The table lists electron affinity, ionisation energy and minimum direct gap for 11 films with (010) faces. All values were calculated with HSE06@PBE in GPAW 26.7.0. The geometries used here were relaxed with PBEsol first.

\begin{tabular}{lrrrrr}
\hline
crystal & crystal structure & film & electron affinity (eV) & ionisation energy (eV) & minimum direct gap (eV) \\
\hline
BaSrI2F2(010) & P2\_1/m & 4.6 Å & 1.61 & 7.0 & 5.47 \\
Bi2O3(010) & P2\_1/c & 8.1 Å & 2.43 & 5.9 & 3.72 \\
NaInI2(010) & – & 12 Å, Na at the surface & 2.52 & 4.4 & 1.91 \\
Si3Ge2Sn(010) & Imm2 & 4.0 Å, H-capped & 2.88 & 5.1 & 2.25 \\
NaLiS2(010) & C2/m & 9.2 Å & 3.15 & 5.6 & 2.69 \\
AlBN2(010) & Cm & 4.0 Å & 3.21 & 5.7 & 2.47 \\
GeTe2O6(010) & P2\_1/c & 6.9 Å & 3.68 & 7.4 & 3.77 \\
Zn2CdHgS4(010) & Cm & 5.9 Å & 3.71 & 6.7 & 3.02 \\
Al3Ga2P4N(010) & Cm & 7.4 Å & 3.79 & 6.1 & 2.34 \\
Al2GaInN4(010) & Cm & 4.8 Å & 3.94 & 6.1 & 2.18 \\
Ge2TeS(010) & Cm & 9.9 Å & 3.96 & 4.9 & 1.06 \\
\hline
\end{tabular}

As a tendency, a larger minimum direct gap goes with a higher ionisation energy. One exception involves NaLiS2(010) and Al2GaInN4(010). Of the two, NaLiS2(010) has the larger minimum direct gap, 2.69 eV to 2.18 eV. Its ionisation energy, at 5.6 eV, is lower than the 6.1 eV of Al2GaInN4(010). The largest minimum direct gap belongs to BaSrI2F2(010). The smallest belongs to Ge2TeS(010). With a minimum direct gap of 3.72 eV, Bi2O3(010) nearly matches GeTe2O6(010) at 3.77 eV. The ionisation energy is 5.9 eV for Bi2O3(010) but 7.4 eV for GeTe2O6(010).